# Comparison of crystals of space group Pm by minimum direct gaps

The table lists minimum direct gaps for 12 crystals of space group Pm, calculated with HSE06@PBE in GPAW 26.7.0. All structures were relaxed with PBE before these calculations. Mean atomic masses come from the chemical formulas, not from the calculations.

| crystal | mean atomic mass (u) | minimum direct gap (eV) |
|---|---|---|
| Mg2ZnCdS4 | 44.3 | 3.20 |
| Mg2ZnCdTe4 | 92.1 | 2.15 |
| Mg2ZnCdSe4 | 67.8 | 2.38 |
| GaIn2BP4 | 54.3 | 0.82 |
| Mg3Cd5O8 | 47.7 | 1.90 |
| Mg2ZnCdO4 | 36.3 | 2.67 |
| Y2SiGeO7 | 35.5 | 5.99 |
| HfSi3GeSnN8 | 40.4 | 3.26 |
| ZnCdSn2O4 | 59.9 | 1.61 |
| AlGa5As3P3 | 57.8 | 1.74 |
| ZrSiGe3SnN8 | 40.6 | 2.58 |
| TaSbS5 | 66.1 | 1.31 |

- As a rule, where the minimum direct gap is larger, the mean atomic mass is lower.
- Exceptions exist, among them Mg2ZnCdTe4 and GaIn2BP4. The minimum direct gap of Mg2ZnCdTe4 is larger (2.15 eV versus 0.82 eV), while its mean atomic mass is higher (92.1 u versus 54.3 u).
- Going down the group, the minimum direct gap does not change in one direction: Mg2ZnCdO4 2.67 eV, Mg2ZnCdS4 3.20 eV, Mg2ZnCdSe4 2.38 eV, Mg2ZnCdTe4 2.15 eV.